Crystals that contain sulfur: band gap, transverse speed of sound and shear modulus

Listed below are 14 crystals that contain sulfur. For each, the band gap, transverse speed of sound and shear modulus were calculated with PBEsol, using GPAW 26.7.0. Band gaps calculated with PBEsol are usually smaller than measured ones. Not every crystal listed here is known to be synthesizable. Some exist only as calculated structures.

```
crystal     structure  band gap (eV)  transverse speed of sound (km/s)  shear modulus (GPa)
BeCuS2          P-4m2          0.000                               3.1                35.28
BeAg2PbS4       I-42m          0.000                               1.8                17.09
Cd5TeSe2S2       Imm2          0.247                               1.7                16.44
Cd4Te2SeS          Cm          0.396                               1.7                15.36
In4SeC2S          I-4          0.486                               2.5                36.62
Ga2GeS          I-42d          0.647                               2.7                33.64
Zn4Te2SeS       P-42m          0.911                               2.2                27.07
Ga2In2SeS3         Pm          1.022                               2.2                24.92
Zn3CdSe3S         R3m          1.104                               2.2                25.20
BaTeS2        P-42_1m          1.243                               2.4                30.76
Al2CS            P3m1          1.548                               4.7                59.12
AlAgS2           P3m1          1.770                               2.8                35.62
Li2LuBiS4        C2/m          1.881                               2.4                31.08
Cs2AlGaS4          C2          3.150                               1.6                 8.26
```

The shear modulus and the transverse speed of sound tend to rise together. Where the shear modulus is higher, the transverse speed of sound is mostly higher too. In4SeC2S and BeCuS2 go against this tendency. In4SeC2S has the higher shear modulus of the two (36.62 GPa against 35.28 GPa). Yet its transverse speed of sound is lower (2.5 km/s against 3.1 km/s). The shear modulus ranges from 8.26 GPa for Cs2AlGaS4 to 59.12 GPa for Al2CS.